The table below lists the volume per atom and maximum atomic spin moment of 9 crystals of space group P6_3mc, which I calculated with PBE+U in VASP 6.6.1. The mean atomic mass is taken from the formula, so it is not a calculated result like the rest of the table.

| crystal | volume per atom (Å³) | max. spin moment of an atom (μB) | mean atomic mass (u) |
|---|---|---|---|
| Cs6MnO4 | 29.3 | 4.5 | 83.3 |
| Na3Gd3GaAs4 | 24.9 | 7.1 | 82.7 |
| Rb6MnO4 | 23.1 | 4.5 | 57.4 |
| K6MnO4 | 19.9 | 4.5 | 32.1 |
| FeAg6O4 | 15.2 | 4.1 | 69.7 |
| Na6MnO4 | 14.2 | 4.5 | 23.4 |
| Ba3Fe2TeO9 | 14.1 | 4.2 | 53.0 |
| ZnCr3CdO8 | 11.7 | 2.3 | 35.5 |
| Li2Ni3WO8 | 10.3 | 1.5 | 35.8 |

At one end of the range in maximum atomic spin moment stands Na3Gd3GaAs4 with 7.1 μB, at the other Li2Ni3WO8 with 1.5 μB. Broadly, I see volume per atom and maximum atomic spin moment rising and falling together here, in the sense that a larger volume per atom tends to come with a larger maximum atomic spin moment. Compare Cs6MnO4 and Na3Gd3GaAs4. The volume per atom is 29.3 Å³ for Cs6MnO4 and 24.9 Å³ for Na3Gd3GaAs4, the maximum atomic spin moment 4.5 μB and 7.1 μB. Here the crystal with the larger volume per atom has the smaller maximum atomic spin moment, contrary to the trend.

I should add that calculations of this kind cannot show whether every crystal here can be made. Some exist only on paper.